# A table of crystals that contain cadmium: band gap and effective electron mass

Using PBEsol in GPAW 26.7.0, we calculated the band gap and effective electron mass of 13 crystals that contain cadmium, and the results are collected in the table below. Each structure had first been relaxed with r2SCAN, a separate method from that used for the calculations themselves. Mean atomic masses come straight from the formulae rather than from the calculations.

```
crystal        structure  band gap (eV)  mean atomic mass (u)  electron mass (mₑ)
CdPbTe2             P3m1          0.841                 143.7                0.33
CdPbSe2             P3m1          0.922                 119.4                0.35
ZnCd3Te4              Pm          0.645                 114.1                0.06
CdPbS2              P3m1          1.133                  95.9                0.40
ZnCd3Se4              Pm          0.550                  89.8                0.06
MnCdSe2               Cm          0.759                  81.3                0.14
ZnCd2HgS4           P3m1          0.579                  77.4                0.09
ZnCdSeS               Pm          0.814                  72.2                0.10
Zn3CdSe3S            R3m          1.034                  72.2                0.09
BeCd2SeS2           P3m1          0.814                  62.8                0.13
Li2CdSnS4         Pmn2_1          1.937                  46.7                0.26
Mg3Zn2BeCd2S8       Cmm2          2.240                  43.4                0.20
CdCO3               R-3c          2.707                  34.5                0.58
```

On the whole, crystals with a larger band gap also have a larger effective electron mass, though the rule is not strict. The comparison of Zn3CdSe3S with MnCdSe2 goes against the trend. With 1.034 eV to 0.759 eV, Zn3CdSe3S has the larger band gap, but with 0.09 mₑ to 0.14 mₑ, its effective electron mass is the smaller of the two.